Calculation of layer spacing and ionisation energy for sheets that contain sulfur

The table lists the layer spacing and ionisation energy of 10 sheets that contain sulfur, as calculated at the optB88-vdW level with CP2K.

| crystal | form | layer spacing (Å) | ionisation energy (eV) |
|---|---|---|---|
| ZrHf2S6 | 2 layers | 5.8338 | 6.776 |
| ZrSnS4 | 2 layers | 5.8403 | 6.814 |
| HfS2 | 4 layers | 5.8843 | 6.711 |
| Hf2SnS6 | 2 layers | 5.9123 | 6.947 |
| HfSeS | 2 layers | 6.0511 | 6.099 |
| Hf3Se5S | 2 layers | 6.2115 | 5.991 |
| WS2 | parallel, S over S | 6.7854 | 5.667 |
| InS | turned 180°, S over In | 8.1972 | 6.459 |
| Sb2S3 | 3 layers | 9.1914 | 6.085 |
| SrBiS2F | 2 layers | 13.9489 | 5.456 |

The largest layer spacing in the table is found for SrBiS2F (13.9489 Å), and the smallest for ZrHf2S6 (5.8338 Å). A tendency is observed for the layer spacing to be smaller where the ionisation energy is higher. Not every pair fits. For Hf2SnS6 the ionisation energy is 6.947 eV and the layer spacing is 5.9123 Å. For ZrHf2S6 they are 6.776 eV and 5.8338 Å. The layer spacing of Hf2SnS6 is larger, although its ionisation energy is higher. For InS relative to Hf3Se5S, too, the tendency is not observed. With 6.459 eV against 5.991 eV, the ionisation energy of InS is higher, whereas its layer spacing of 8.1972 Å is larger than the value of 6.2115 Å found for Hf3Se5S. The mean layer spacing is 5.9786 Å for the 5 crystals that contain hafnium and 8.7926 Å for those that do not.